The following table collects the calculated maximum atomic spin moment and gap between filled and empty levels of 13 point defects in crystals that contain oxygen. The calculations were carried out in CP2K at the PBEsol level. The structures used here are those obtained earlier by relaxation with r2SCAN.

| crystal | crystal structure | defect | max. spin moment of an atom (μB) | gap between filled and empty levels (eV) |
|---|---|---|---|---|
| KZn2BBr2O3 | R32 | Sb-doped, cell of 63 atoms | 0.908 | 0.00 |
| BiFeO3 | R3c | Li-doped, cell of 40 atoms | 3.871 | 0.00 |
| Zr2HfTiO8 | I-42m | H-doped, cell of 24 atoms | 0.981 | 0.14 |
| MgV2O6 | C2/m | Mg-on-V antisite, cell of 27 atoms | 0.492 | 1.06 |
| HfTi3O8 | Cm | O vacancy (site 3 of 8), cell of 35 atoms | 0.000 | 0.00 |
| ScNbO4 | P2/c | Ca-doped, cell of 24 atoms | 0.107 | 0.00 |
| Ga2O3 | R-3c | 16.7% N | 0.838 | 0.34 |
| Si3SnO8 | C2 | Si vacancy (site 1 of 2), cell of 23 atoms | 0.908 | 0.93 |
| SiO2 | P3_221 | Fe-doped, cell of 27 atoms | 3.501 | 0.69 |
| RbReO4 | I4_1/a | W-doped, cell of 48 atoms | 0.262 | 0.07 |
| LaAlO3 | R-3c | Ru-doped, cell of 40 atoms | 0.791 | 0.00 |
| K2CO3 | C2/c | Cu interstitial, cell of 37 atoms | 0.636 | 0.58 |
| Li2TaSbO6 | R3 | Mo-doped, cell of 40 atoms | 0.765 | 0.00 |

Within this table, the gap between filled and empty levels and the maximum atomic spin moment show no clear relation.